## Calculated lattice parameter a and lattice parameter b of crystals of space group F222 that contain germanium

Listed below are 12 crystals of space group F222 that contain germanium together with their lattice parameter a and lattice parameter b. Each value is the result of a PBE calculation performed in VASP 6.6.1.

| crystal | a (Å) | b (Å) |
|---|---|---|
| ScTaGe4 | 5.1801 | 8.84 |
| HfSiGe | 5.1482 | 8.79 |
| ScVGe4 | 5.0971 | 8.73 |
| TiTaGe4 | 5.0657 | 8.71 |
| TiNbGe4 | 5.0575 | 8.71 |
| TiVGe4 | 4.9843 | 8.55 |
| TiNbSi2Ge2 | 4.9406 | 8.54 |
| TiNiSi2Ge2 | 4.8685 | 8.12 |
| NbMoSi2Ge2 | 4.8212 | 8.63 |
| NbNiSi2Ge2 | 4.7197 | 8.20 |
| VMoSi2Ge2 | 4.7163 | 8.47 |
| VNiSi2Ge2 | 4.5654 | 7.99 |

There is a general tendency for the lattice parameter a to be larger in crystals with a larger lattice parameter b. One departure from the trend concerns NbMoSi2Ge2 and TiNbSi2Ge2. With a lattice parameter b of 8.63 Å, NbMoSi2Ge2 lies above TiNbSi2Ge2 at 8.54 Å, but its lattice parameter a, 4.8212 Å, is smaller than that of TiNbSi2Ge2, 4.9406 Å. No crystal in the table exceeds the lattice parameter b of ScTaGe4, which is 8.84 Å, and none falls below that of VNiSi2Ge2, which is 7.99 Å. The mean lattice parameter b is 8.10 Å for the 3 crystals that contain nickel and 8.66 Å for all other crystals in the table.